This table collects 7 sheets that contain selenium. Their layer spacing and energy above the bulk were calculated with MACE 0.3.16 at the MACE-MPA-0+D3(BJ) level.

| crystal | layer spacing (Å) | energy above the bulk (J/m²) |
|---|---|---|
| WTeSe | 6.605 | 0.7 |
| Mo3SeS5 | 6.190 | 0.6 |
| Mo3Se2S4 | 6.287 | 0.6 |
| Bi3AsSe6 | 9.432 | 0.3 |
| Ga3Te2Se | 7.156 | 0.3 |
| In8Te2Se5S | 8.636 | 0.3 |
| In4Te2SeS | 8.799 | 0.3 |

As a rule of thumb for this set, the higher the energy above the bulk, the smaller the layer spacing, with some exceptions. An example that goes the other way: the energy above the bulk of WTeSe (0.7 J/m²) is higher than that of Mo3SeS5 (0.6 J/m²), and still WTeSe has a larger layer spacing, 6.605 Å compared with 6.190 Å. The largest layer spacing in this set belongs to Bi3AsSe6 (9.432 Å). The smallest belongs to Mo3SeS5 (6.190 Å).